## Calculated values of densities of states near the Fermi level for crystals that contain indium

The following table collects the calculated densities of states near the Fermi level of 6 crystals that contain indium. The calculations were carried out in Quantum ESPRESSO at the PBEsol+D3(BJ) level. The crystal structures had previously been relaxed with r2SCAN. Mean atomic masses are included for reference. They are fixed by the formula and are not calculated quantities.

```
crystal     structure  mean atomic mass (u)  DOS within 0.2 eV of the Fermi level (states/eV per atom)
GaIn2Bi2P       I-4m2                   125                                                       0.09
InAg           P4/mmm                   111                                                       0.33
GaIn2Te2Se       Immm                   106                                                       0.37
In4SbP2N          R3m                    82                                                       0.12
AlInAs2         P-3m1                    73                                                       0.38
In2BAsP2         P3m1                    63                                                       0.06
```

Within this table, the density of states near the Fermi level and the mean atomic mass show no clear relation. The highest density of states near the Fermi level in the table belongs to AlInAs2, with 0.38 states/eV per atom, and the lowest to In2BAsP2, with 0.06 states/eV per atom. Averaged over the 3 crystals that contain phosphorus, the density of states near the Fermi level is 0.09 states/eV per atom, compared with 0.36 states/eV per atom for the others.